## The band gaps of crystals of space group R3

In the table that follows, 17 crystals of space group R3 are listed together with their band gaps, as calculated with MS2 in VASP. Prior to these calculations, the structures had been relaxed with PBEsol. The column of mean atomic masses is derived from the formulae and does not depend on the calculations.

```json
[
  {"crystal": "Sc2AlGaO6", "band gap (eV)": 4.883, "mean atomic mass (u)": 28},
  {"crystal": "Mg2ZrTiO6", "band gap (eV)": 4.250, "mean atomic mass (u)": 28},
  {"crystal": "AlGaIn2O6", "band gap (eV)": 2.319, "mean atomic mass (u)": 42},
  {"crystal": "Mg2TiSiO6", "band gap (eV)": 3.873, "mean atomic mass (u)": 22},
  {"crystal": "Os4Si3Ge", "band gap (eV)": 0.493, "mean atomic mass (u)": 115},
  {"crystal": "Sc2AlBiO6", "band gap (eV)": 2.831, "mean atomic mass (u)": 42},
  {"crystal": "ScAlGa2O6", "band gap (eV)": 4.255, "mean atomic mass (u)": 31},
  {"crystal": "Fe4Si3Ge", "band gap (eV)": 0.596, "mean atomic mass (u)": 48},
  {"crystal": "Ru4Si3Ge", "band gap (eV)": 0.322, "mean atomic mass (u)": 70},
  {"crystal": "Mg2HfTiO6", "band gap (eV)": 4.228, "mean atomic mass (u)": 37},
  {"crystal": "Li2NbVO6", "band gap (eV)": 2.787, "mean atomic mass (u)": 25},
  {"crystal": "Ta3V3GaGe", "band gap (eV)": 0.000, "mean atomic mass (u)": 105},
  {"crystal": "Zr3Hf3C2N2", "band gap (eV)": 0.000, "mean atomic mass (u)": 86},
  {"crystal": "ScAlBi2O6", "band gap (eV)": 1.868, "mean atomic mass (u)": 59},
  {"crystal": "NaLiTaNbO6", "band gap (eV)": 3.365, "mean atomic mass (u)": 40},
  {"crystal": "Y2ScAlO6", "band gap (eV)": 4.911, "mean atomic mass (u)": 35},
  {"crystal": "In2CdGeO6", "band gap (eV)": 1.233, "mean atomic mass (u)": 51}
]
```

The band gap and the mean atomic mass are broadly related in the opposite sense, a larger band gap usually going with a lower mean atomic mass. Comparison of Y2ScAlO6 with Mg2TiSiO6 shows a departure from this pattern. The band gap of Y2ScAlO6 is larger (4.911 eV compared with 3.873 eV), whereas its mean atomic mass is higher (35 u compared with 22 u). A similar exception is presented by Mg2HfTiO6 relative to Li2NbVO6. The band gap of Mg2HfTiO6 is larger (4.228 eV against 2.787 eV), while its mean atomic mass is higher, with 37 u compared with 25 u. Averaged over the 12 crystals that contain oxygen, the band gap amounts to 3.400 eV. For the rest of the table the corresponding mean is 0.282 eV.